### Transverse speed of sound, shear modulus and mean nearest-neighbour distance in crystals of three elements

For 13 crystals of three elements, the table gives the transverse speed of sound, shear modulus and mean nearest-neighbour distance as calculated with PET-OMat-S in UPET.

```
crystal    structure  transverse speed of sound (km/s)  shear modulus (GPa)  mean nearest-neighbour distance (Å)
GdFe2Ge2      I4/mmm                              2.50                 52.2                                2.508
Mg8Si3Ge       Pm-3m                              4.46                 44.8                                2.759
Mg7Te5Se2        R3m                              1.86                 12.3                                2.720
AlGaBi2          R3m                              1.81                 20.8                                2.798
Sc4Al3N7        C2/m                              6.03                150.2                                2.067
Sc2Pd2Pb      P4/mbm                              2.08                 36.7                                2.844
InCu6Bi         Pmm2                              1.86                 33.2                                2.604
HfPdBi          I4mm                              1.26                 19.6                                2.911
AlGa4As5         I-4                              2.87                 39.1                                2.486
TaVNi6          Pmm2                              2.91                 87.6                                2.482
Nb4CrN5         C2/m                              3.55                 97.2                                2.129
MnCoB2         I-4m2                              4.53                144.5                                1.961
CoNiAs2         Pmma                              2.66                 56.0                                2.409
```

- Of all entries, Sc4Al3N7 shows the highest shear modulus (150.2 GPa), while Mg7Te5Se2 shows the lowest shear modulus (12.3 GPa).
- On the whole, the crystals with the higher transverse speed of sound also have the higher shear modulus.
- Mg8Si3Ge and TaVNi6 break the tendency. The transverse speed of sound is higher for Mg8Si3Ge (4.46 km/s, against 2.91 km/s), while the shear modulus is lower for Mg8Si3Ge (44.8 GPa, against 87.6 GPa).
- Compare also AlGa4As5 and GdFe2Ge2: the transverse speed of sound is 2.87 km/s for AlGa4As5 and 2.50 km/s for GdFe2Ge2, so AlGa4As5 has the higher transverse speed of sound. The shear modulus, however, is lower for AlGa4As5 (39.1 GPa) than for GdFe2Ge2 (52.2 GPa).
- With a transverse speed of sound of 4.46 km/s for Mg8Si3Ge and 4.53 km/s for MnCoB2, the two are close. Their shear modulus is not: 44.8 GPa and 144.5 GPa.
- Splitting the table, we find a mean shear modulus of 24.5 GPa among the 3 crystals that contain bismuth and 72.1 GPa among the remaining ones.